Calculations with PBE+D3(BJ) in GPAW 26.7.0 give the electron affinity and ionisation energy shown here. The set holds 13 single layers. Each crystal structure was first relaxed with PBEsol, then used in these calculations.

| crystal | electron affinity (eV) | ionisation energy (eV) |
|---|---|---|
| Bi2Se3 | 5.01 | 5.9 |
| SnSe2 | 4.95 | 5.8 |
| Bi2Sb4Se9 | 4.86 | 5.5 |
| Sb2Se3 | 4.83 | 5.4 |
| BiAsS3 | 4.45 | 5.8 |
| GaBiS3 | 4.24 | 6.0 |
| SiGeP2 | 4.02 | 5.7 |
| Ga2TeSe | 3.82 | 5.5 |
| GaTe | 3.73 | 5.3 |
| GaSe | 3.64 | 5.8 |
| MgCdCl4 | 3.49 | 8.1 |
| As2Te3 | 3.39 | 4.3 |
| Na2SnH6O6 | 1.99 | 6.0 |

Ionisation energy and electron affinity do not follow each other in any clear way in this set. Bi2Se3 has the largest electron affinity in the table, at 5.01 eV. Na2SnH6O6 has the smallest electron affinity, at 1.99 eV. Bi2Se3 and Na2SnH6O6 have nearly the same ionisation energy, 5.9 eV and 6.0 eV. Their electron affinity differs clearly: 5.01 eV against 1.99 eV. Of the crystals listed, 6 contain selenium. On average their electron affinity is 4.52 eV, against 3.62 eV for the rest.